Below are the density and volume per atom of 9 crystals of space group P3m1 that contain nitrogen, obtained from PBEsol calculations in VASP. The mean atomic mass is independent of the calculations, being determined by the formula.

| crystal | mean atomic mass (u) | density (g/cm³) | volume per atom (Å³) |
|---|---|---|---|
| W5MoN6 | 91.60 | 13.1 | 11.58 |
| Hf2WMo3N6 | 76.06 | 12.2 | 10.37 |
| V3CrMoN5 | 37.08 | 7.2 | 8.60 |
| AlGaIn6N8 | 56.11 | 6.6 | 14.21 |
| In6PN5 | 65.83 | 6.5 | 16.88 |
| Ga3InAsN3 | 55.12 | 6.2 | 14.86 |
| Ti2NiCN2 | 32.41 | 5.5 | 9.79 |
| Al4SbAsN2 | 41.58 | 4.4 | 15.81 |
| Sc3BN4 | 25.21 | 3.4 | 12.33 |

Crystals with a higher density tend to have a higher mean atomic mass as well. V3CrMoN5 is an exception: its density is higher than that of In6PN5 (7.2 g/cm³ against 6.5 g/cm³), yet its mean atomic mass is lower (37.08 u against 65.83 u). In6PN5 has the heavier atoms, yet its density is below that of V3CrMoN5. The cause is the volume per atom, 16.88 Å³ against 8.60 Å³, which enters the density as the denominator under the mean atomic mass. The lowest density, 3.4 g/cm³, belongs to Sc3BN4, and the highest, 13.1 g/cm³, to W5MoN6. Of the crystals listed, 3 contain molybdenum. Their density averages 10.8 g/cm³, that of the others 5.4 g/cm³. Not all of these crystals need be realizable, since calculations of this kind do not address synthesis, and some exist only on paper.